## Project table of point defects in crystals that contain tellurium with maximum gap near the Fermi level, maximum shift of a host atom and outward shift of the neighbours

The table below lists the maximum gap near the Fermi level, maximum shift of a host atom and outward shift of the neighbours of 9 point defects in crystals that contain tellurium, all calculated with PBE in VASP.

```
crystal       crystal structure                                                                                           defect  max. gap near the Fermi level (eV)  max. shift of a host atom (Å)  mean outward shift of neighbours (Å)
Bi3SbTe6                      –                                         Sb-on-Bi antisite (site 1 of 3), sheet, cell of 20 atoms                                0.75                           0.08                                  -0.1
MgTe                   wurtzite                                                                     Mg vacancy, cell of 35 atoms                                2.14                           0.13                                  -0.1
Zn2CdTe3                   P3m1                                      Cd-on-Te antisite (next to 1 Cd and 3 Zn), cell of 24 atoms                                0.39                           0.15                                   0.1
Mg4Te3S                   P-4m2                            S vacancy, +0.75% biaxial strain in the (001) plane, cell of 31 atoms                                1.18                           0.18                                  -0.1
Zn3TeSeS                   P3m1  Zn vacancy (next to 3 Se and 1 Te), +0.75% biaxial strain in the (0001) plane, cell of 23 atoms                                0.89                           0.24                                  -0.1
Li2GeTeO6                    R3                                                Te-on-Li antisite (3-fold site), cell of 40 atoms                                0.97                           0.31                                   0.2
BiSbTe2Se                     –                                                              Bi vacancy, sheet, cell of 34 atoms                                0.55                           0.58                                  -0.2
Sb2As2Te3Se3                  –                                      Sb vacancy (next to 3 Se and 2 Te), sheet, cell of 29 atoms                                0.69                           0.60                                   0.0
ZnTe                   wurtzite                             Te vacancy, +1% biaxial strain in the (0001) plane, cell of 35 atoms                                1.27                           1.30                                  -0.1
```

Do not look for a trend between the maximum shift of a host atom and the maximum gap near the Fermi level here, because the table does not show one. No crystal in the table has a maximum shift of a host atom above that of the Te vacancy in ZnTe (1.30 Å) or below that of the Sb-on-Bi antisite in Bi3SbTe6 (0.08 Å).